# Mean nearest-neighbour distance and density of crystals that contain lanthanum

This table holds calculated mean nearest-neighbour distance and density for 14 crystals that contain lanthanum. The calculations used PET-MAD-S 1.6 and were run in UPET. Mean atomic mass comes from the chemical formula, not from the calculations.

| crystal | mean atomic mass (u) | mean nearest-neighbour distance (Å) | density (g/cm³) |
|---|---|---|---|
| LaYPt4Pb4 (P4mm) | 183.7 | 2.805 | 12.4 |
| LaCd4 (I4/mmm) | 117.7 | 2.897 | 7.8 |
| La2CuAgSb4 (P-4m2) | 117.0 | 2.986 | 7.5 |
| LaAlO3 (Imma) | 42.8 | 2.023 | 6.6 |
| La2AuSi3Ge3 (Amm2) | 86.3 | 2.584 | 6.6 |
| La3NbO7 (Cmcm) | 56.5 | 2.158 | 6.3 |
| LaYO3 (P3m1) | 55.2 | 2.334 | 6.1 |
| LiLaCu2P2 (P-3m1) | 55.8 | 2.515 | 5.7 |
| LaScGe (I4/mmm) | 85.5 | 3.018 | 5.5 |
| LaScO3 (P6_3/mmc) | 46.4 | 2.126 | 5.1 |
| LaBO3 (P2_1/m) | 39.5 | 1.580 | 5.1 |
| LaAl8Cu4 (I4/mmm) | 46.8 | 2.638 | 5.0 |
| Sr2LaIn (Heusler) | 107.2 | 3.610 | 4.9 |
| LaB5C (P4mm) | 29.3 | 1.834 | 4.9 |

The mean nearest-neighbour distance ranges from 1.580 Å for LaBO3 to 3.610 Å for Sr2LaIn. The mean atomic mass and the mean nearest-neighbour distance tend to increase together in this table. Compare LaYPt4Pb4 with LaScGe. The mean atomic mass is 183.7 u for LaYPt4Pb4 and 85.5 u for LaScGe. The mean nearest-neighbour distance is 2.805 Å for LaYPt4Pb4 and 3.018 Å for LaScGe, so LaYPt4Pb4 has the smaller mean nearest-neighbour distance despite its higher mean atomic mass.